## Distance to the site's neighbours and change in volume per atom of gold-doped crystals

Listed here are 14 gold-doped crystals with their distance to the site's neighbours and change in volume per atom, calculated with EAM in LAMMPS.

| crystal | crystal structure | defect | mean distance to neighbours (Å) | change in volume (%) |
|---|---|---|---|---|
| Co | fcc | Au-doped, cell of 27 atoms | 2.559 | 1.993 |
| Al4CuPt3 | R3 | Au-doped, cell of 32 atoms | 2.691 | 1.609 |
| Cu3Pt | Cu3Au type | Au-doped, cell of 32 atoms | 2.580 | 1.156 |
| Fe3Ni4Pd3Pt2 | P2/m | Au-doped, cell of 24 atoms | 2.639 | 1.131 |
| Cu | hcp | Au-doped, cell of 36 atoms | 2.601 | 1.058 |
| CuPt | R-3m | Au-doped, cell of 32 atoms | 2.649 | 0.784 |
| NiPt | P4/mmm | Au-doped, cell of 32 atoms | 2.637 | 0.627 |
| Mo | bcc | Au-doped, cell of 32 atoms | 2.739 | 0.500 |
| AlPt3 | Cu3Au type | Au-doped, cell of 32 atoms | 2.787 | 0.431 |
| PdPt | R-3m | Au-doped, cell of 32 atoms | 2.769 | 0.365 |
| FePd | R-3m | Au-doped, cell of 32 atoms | 2.667 | 0.364 |
| CuPd | CsCl type | Au-doped, cell of 32 atoms | 2.615 | 0.262 |
| Ti | hcp | Au-doped, cell of 36 atoms | 2.939 | 0.184 |
| Al4Ag3 | I4/mmm | Au-doped, cell of 35 atoms | 2.872 | -0.170 |

The largest change in volume per atom in the table is that of Au-doped Co, 1.993 %. The smallest is that of Au-doped Al4Ag3, -0.170 %. Where the distance to the site's neighbours is larger, the change in volume per atom is usually smaller. Compare Au-doped Al4CuPt3 and Au-doped CuPd. The distance to the site's neighbours is 2.691 Å for Au-doped Al4CuPt3 and 2.615 Å for Au-doped CuPd. The change in volume per atom of Au-doped Al4CuPt3, 1.609 %, is nevertheless larger than that of Au-doped CuPd, 0.262 %.